Calculated Poisson's ratio and lattice parameter a of crystals of space group P4/nmm that contain tellurium

Using UPET 0.3.1 at the PET-OMAD-S level, the Poisson's ratio and lattice parameter a were computed for 9 crystals of space group P4/nmm that contain tellurium, and the table below reports them.

```
crystal  Poisson's ratio  a (Å)
NaLiTe             0.245  4.480
BaAgTeF            0.343  4.498
NaAgTe             0.324  4.494
HfGeTe             0.257  3.844
SrAgTeF            0.320  4.293
KNaTe              0.266  4.978
KLiTe              0.243  4.771
CaAgTeF            0.325  4.113
CsLiTe             0.288  4.976
```

Sorting the table by Poisson's ratio does not bring the lattice parameter a into any recognisable order. A mean lattice parameter a of 4.742 Å is found for the 3 crystals that contain lithium, and one of 4.370 Å for the remaining crystals.